The table lists minimum direct gaps for 8 crystals that contain phosphorus, calculated with r2SCAN in GPAW. Mean atomic masses follow from the chemical formulas and are not results of the calculations.

| crystal | structure | mean atomic mass (u) | minimum direct gap (eV) |
|---|---|---|---|
| Na2AsPH8O10 | Pm | 14.5 | 5.1 |
| AlPO4 | P3_121 | 20.3 | 6.6 |
| P3N5 | Imm2 | 20.4 | 3.9 |
| Al3BAs2P2 | Pmm2 | 37.9 | 1.0 |
| Si5Ge7P16 | P1 | 40.9 | 0.5 |
| KZnP | P6_3/mmc | 45.2 | 1.4 |
| Mg4PBr5 | P-62m | 52.8 | 2.8 |
| AlInSbP | Pmm2 | 73.6 | 0.7 |

The minimum direct gap is largest for AlPO4, at 6.6 eV, and smallest for Si5Ge7P16, at 0.5 eV. In most cases, the mean atomic mass decreases as the minimum direct gap increases. An exception: the minimum direct gap of Mg4PBr5 is larger than that of Al3BAs2P2 (2.8 eV against 1.0 eV), whereas its mean atomic mass is higher (52.8 u against 37.9 u).